### Table of mean nearest-neighbour distance, band gap and net spin moment per atom for sheets that contain chlorine

We computed the mean nearest-neighbour distance, band gap and net spin moment per atom of 10 sheets that contain chlorine with PBE in SIESTA. The values are listed below.

| crystal | mean nearest-neighbour distance (Å) | band gap (eV) | net moment per atom (μB) |
|---|---|---|---|
| ZnCuPCl | 2.34 | 0.0 | 0.13 |
| ZnNiPCl | 2.29 | 0.0 | 0.43 |
| VCl3 | 2.39 | 0.0 | 0.50 |
| CoPd5Cl2 | 2.63 | 0.0 | 0.57 |
| VCrCl6 | 2.37 | 0.0 | 0.62 |
| MgMnCl4 | 2.55 | 2.2 | 0.83 |
| FeCuCl4 | 2.43 | 0.0 | 0.83 |
| CrClO | 2.10 | 0.6 | 1.00 |
| FeClO | 2.12 | 0.0 | 1.59 |
| MnCl2 | 2.56 | 2.0 | 1.67 |

For these crystals, the mean nearest-neighbour distance and the band gap appear to vary independently of each other. The mean nearest-neighbour distance is largest for CoPd5Cl2 (2.63 Å) and smallest for CrClO (2.10 Å).